Results for films with (001) faces that contain oxygen: maximum atomic spin moment, density of states near the Fermi level and mean nearest-neighbour distance

Below are the maximum atomic spin moment, density of states near the Fermi level and mean nearest-neighbour distance of 10 films with (001) faces that contain oxygen. None of these values is measured: each was calculated with PBE, using Quantum ESPRESSO 7.5.

| crystal | crystal structure | film | max. spin moment of an atom (μB) | DOS within 0.2 eV of the Fermi level (states/eV per atom) | mean nearest-neighbour distance (Å) |
|---|---|---|---|---|---|
| V3Mn2O10(001) | – | 7 Å, Mn at the surface | 3.1 | 0.2 | 1.8527 |
| MnO2(001) | rutile | 5.8 Å | 2.5 | 0.3 | 1.7851 |
| Ti2V3O10(001) | – | 7 Å, Ti at the surface | 0.9 | 0.4 | 1.8517 |
| TiNbO4(001) | P2_1/c | 10.2 Å | 0.4 | 0.4 | 1.9134 |
| Sr2VO4(001) | I4/mmm | 6.4 Å | 0.6 | 0.4 | 2.1449 |
| Ti3Se2O4(001) | – | 9 Å, Se at the surface | 0.3 | 0.4 | 1.9727 |
| Ba2RuO4(001) | I4/mmm | 20.4 Å | 0.9 | 0.5 | 2.2387 |
| Nb2V3O10(001) | – | 7 Å, Nb at the surface | 0.9 | 0.5 | 1.8959 |
| VO2(001) | P4_2/mnm | 5.7 Å | 0.8 | 0.5 | 1.7795 |
| Fe2NiO3(001) | I4/mmm | 13.0 Å | 3.4 | 0.7 | 2.0829 |

For this set of crystals, the maximum atomic spin moment neither rises nor falls consistently with the mean nearest-neighbour distance. The maximum atomic spin moment ranges from 0.3 μB for Ti3Se2O4(001) to 3.4 μB for Fe2NiO3(001). The mean nearest-neighbour distance hardly distinguishes MnO2(001) from VO2(001), with 1.7851 Å against 1.7795 Å. The maximum atomic spin moment, by contrast, is 2.5 μB for MnO2(001) and 0.8 μB for VO2(001).